Table of maximum zone-centre phonon frequency without LO shift, minimum optical phonon frequency and density for crystals of space group R3

For 17 crystals of space group R3, the table gives the maximum zone-centre phonon frequency without LO shift, minimum optical phonon frequency and density as calculated with PET-OMat-S in UPET.

| crystal | max. phonon at Γ, no LO shift (cm⁻¹) | min. optical phonon at Γ (cm⁻¹) | density (g/cm³) |
|---|---|---|---|
| Co3PtSi4 | 393 | 99 | 8.51 |
| Al2Ga3InN6 | 704 | 129 | 5.33 |
| ScMn2BiO6 | 526 | 121 | 6.25 |
| MnIn2FeO6 | 552 | −449 | 6.14 |
| MnFeSb2O6 | 605 | −330 | 5.51 |
| Si7Sn | 459 | 84 | 3.30 |
| CdCo2SnO6 | 609 | 103 | 6.76 |
| Ti2NiCuO6 | 651 | −149 | 5.00 |
| TiVMn2O6 | 640 | −66 | 4.52 |
| Ga3In3WO12 | 828 | 67 | 6.88 |
| Cd2GeSnO6 | 667 | 84 | 7.15 |
| GaAu4Sb | 162 | −28 | 13.42 |
| CrPt3Si4 | 354 | 66 | 11.23 |
| Ti2FeNiO6 | 675 | 156 | 4.78 |
| AlAs2N3 | 649 | −362 | 4.45 |
| GdGa3O6 | 632 | 131 | 6.85 |
| CrIr3Si4 | 442 | 84 | 11.29 |

The maximum zone-centre phonon frequency without LO shift and the minimum optical phonon frequency show no clear relation in this table. Nearly equal maximum zone-centre phonon frequency without LO shift does not imply similar minimum optical phonon frequency: MnFeSb2O6 and CdCo2SnO6 have 605 cm⁻¹ and 609 cm⁻¹, but −330 cm⁻¹ and 103 cm⁻¹. Ti2FeNiO6 has the highest minimum optical phonon frequency in the table (156 cm⁻¹), and MnIn2FeO6 has the lowest minimum optical phonon frequency (−449 cm⁻¹).

In the table, imaginary frequencies appear with a negative sign. Such a mode means that the structure is not stable as given.